### Crystals with the Heusler structure compared by longitudinal speed of sound and lattice parameter a

For 14 crystals with the Heusler structure, we calculated the longitudinal speed of sound and lattice parameter a with MACE-MPA-0 in MACE 0.3.16, and the results are listed in the table.

```json
[
  {"crystal": "ZnCo2As", "longitudinal speed of sound (km/s)": 4.9, "a (Å)": 5.7944},
  {"crystal": "Mg2AuAs", "longitudinal speed of sound (km/s)": 3.4, "a (Å)": 6.7254},
  {"crystal": "NbAl2Ni", "longitudinal speed of sound (km/s)": 5.7, "a (Å)": 6.0850},
  {"crystal": "ZrCdCu2", "longitudinal speed of sound (km/s)": 4.7, "a (Å)": 6.4254},
  {"crystal": "InFeCo2", "longitudinal speed of sound (km/s)": 5.4, "a (Å)": 5.9799},
  {"crystal": "Li2LaGa", "longitudinal speed of sound (km/s)": 4.4, "a (Å)": 6.8714},
  {"crystal": "LiMg2Zn", "longitudinal speed of sound (km/s)": 4.8, "a (Å)": 6.6059},
  {"crystal": "Ca2LiGa", "longitudinal speed of sound (km/s)": 4.6, "a (Å)": 7.4799},
  {"crystal": "MnCo2Pb", "longitudinal speed of sound (km/s)": 4.7, "a (Å)": 6.1441},
  {"crystal": "HfVMn2", "longitudinal speed of sound (km/s)": 5.1, "a (Å)": 6.0285},
  {"crystal": "MgNi2Sn", "longitudinal speed of sound (km/s)": 4.9, "a (Å)": 6.1655},
  {"crystal": "LuMgZn2", "longitudinal speed of sound (km/s)": 4.0, "a (Å)": 6.7684},
  {"crystal": "Ni2AuSb", "longitudinal speed of sound (km/s)": 3.5, "a (Å)": 6.2299},
  {"crystal": "TaAlRu2", "longitudinal speed of sound (km/s)": 6.5, "a (Å)": 6.1815}
]
```

The longitudinal speed of sound runs from 3.4 km/s for Mg2AuAs up to 6.5 km/s for TaAlRu2. In most cases, going to a crystal with a higher longitudinal speed of sound brings a smaller lattice parameter a. TaAlRu2 and ZnCo2As run against this: TaAlRu2 has the higher longitudinal speed of sound (6.5 km/s against 4.9 km/s), yet its lattice parameter a is larger (6.1815 Å against 5.7944 Å).